The table below lists the change in volume per atom and distance to the site's neighbours of 6 point defects in crystals that contain tungsten, which we calculate with r2SCAN+rVV10 in the unnamed code.

<table>
<tr><th>crystal</th><th>crystal structure</th><th>defect</th><th>change in volume (%)</th><th>mean distance to neighbours (Å)</th></tr>
<tr><td>WTe2</td><td>P6_3/mmc</td><td>12.5% Ti</td><td>0.8</td><td>2.7584</td></tr>
<tr><td>Nb4WMo3</td><td>P4/mmm</td><td>Mn-doped, cell of 32 atoms</td><td>−0.8</td><td>2.7429</td></tr>
<tr><td>VWS4</td><td>P-6m2</td><td>25% Br</td><td>3.7</td><td>2.5176</td></tr>
<tr><td>TaWO4</td><td>Cmmm</td><td>6.25% Br</td><td>5.5</td><td>2.4880</td></tr>
<tr><td>WMoSe4</td><td>P-6m2</td><td>Fe-doped, cell of 24 atoms</td><td>−0.1</td><td>2.4759</td></tr>
<tr><td>NbWSe4</td><td>P-6m2</td><td>6.25% P</td><td>−0.6</td><td>2.4088</td></tr>
</table>

The table shows no clear relation between the change in volume per atom and the distance to the site's neighbours. The distance to the site's neighbours ranges from 2.4088 Å for NbWSe4 with 6.25% P to 2.7584 Å for WTe2 with 12.5% Ti.